Films that contain sulfur: electron affinity and minimum direct gap

This table gathers calculated electron affinity and minimum direct gap for 11 films that contain sulfur. The calculations were done in SIESTA with PBE. The geometries were not relaxed in this step, but earlier with r2SCAN.

| crystal | crystal structure | film | electron affinity (eV) | minimum direct gap (eV) |
|---|---|---|---|---|
| CuSbS2(100) | Pnma | 9.0 Å | 4.74 | 0.67 |
| InCuSeS(010) | Cc | 11.9 Å | 4.21 | 0.71 |
| ZnHg2TeS2(100) | Imm2 | 8.6 Å | 4.07 | 1.49 |
| ZnCdSeS(11-20) | R3m | 8.0 Å | 3.93 | 1.94 |
| BiS2(001) | C2/m | 13.2 Å | 3.76 | 1.45 |
| BaTeS2(100) | P-42_1m | 3.6 Å | 3.25 | 0.93 |
| Zn2SeS(11-20) | P3m1 | 9.7 Å | 3.21 | 2.56 |
| NaLuS2(11-20) | R-3m | 5.8 Å | 2.55 | 1.72 |
| Cs2S3(100) | Cmc2_1 | 15.1 Å | 2.33 | 1.51 |
| KYS2(11-20) | R-3m | 6.1 Å | 2.16 | 1.71 |
| BaSnS2(010) | P2_1/c | 6.2 Å | 1.53 | 2.16 |

As a rule of thumb for this table, the electron affinity is smaller in crystals whose minimum direct gap is larger. The tendency does not hold everywhere. Compare ZnCdSeS(11-20) and Cs2S3(100): the minimum direct gap is 1.94 eV for ZnCdSeS(11-20) and 1.51 eV for Cs2S3(100), while the electron affinity is 3.93 eV for ZnCdSeS(11-20) and 2.33 eV for Cs2S3(100), so the electron affinity of ZnCdSeS(11-20) is larger.

A similar exception appears for Zn2SeS(11-20) and KYS2(11-20). Here the minimum direct gap of Zn2SeS(11-20) is larger, 2.56 eV against 1.71 eV for KYS2(11-20), but the electron affinity of Zn2SeS(11-20) is larger: 3.21 eV compared with 2.16 eV. The minimum direct gap is almost identical for ZnHg2TeS2(100) and Cs2S3(100), 1.49 eV against 1.51 eV, yet their electron affinities differ clearly, 4.07 eV against 2.33 eV. Taking only the 3 crystals that contain zinc, we get a mean minimum direct gap of 2.00 eV. The other crystals give 1.36 eV. The minimum direct gap spans from 0.67 eV for CuSbS2(100) to 2.56 eV for Zn2SeS(11-20).